For 7 point defects in crystals that contain chlorine, we calculated the change in volume per atom and distance to the site's neighbours with PET-MAD-S 1.6+D3(BJ) as implemented in UPET 0.3.1.

```
crystal     crystal structure                                                               defect  change in volume (%)  mean distance to neighbours (Å)
WMoP2Cl2                 P3m1                                           Te-doped, cell of 24 atoms                   1.3                             2.71
AgCl                rock salt                                                               25% Hg                   5.5                             2.80
NaAgBrCl                  R3m                                                             14.3% Pb                   2.7                             2.94
ZrPCl                    P3m1  S-doped, +0.8% biaxial strain in the (0001) plane, cell of 27 atoms                  -1.0                             2.58
Cs2InAgCl6              Fm-3m                                           Si-doped, cell of 40 atoms                  -1.4                             2.25
CuBiSCl2                 Cmcm                                                             16.7% Zn                   1.1                             2.34
HfNCl                    R-3m  O-doped, +1.6% biaxial strain in the (0001) plane, cell of 24 atoms                  -0.3                             2.18
```

Of all crystals listed, NaAgBrCl with 14.3% Pb has the largest distance to the site's neighbours (2.94 Å), while O-doped HfNCl has the smallest distance to the site's neighbours (2.18 Å). On the whole, the distance to the site's neighbours and the change in volume per atom rise together, with a larger distance to the site's neighbours mostly matching a larger change in volume per atom. A departure from this pattern appears for NaAgBrCl with 14.3% Pb and AgCl with 25% Hg. The distance to the site's neighbours is larger for NaAgBrCl with 14.3% Pb (2.94 Å) than for AgCl with 25% Hg (2.80 Å), yet the change in volume per atom is smaller for NaAgBrCl with 14.3% Pb (2.7 %) than for AgCl with 25% Hg (5.5 %).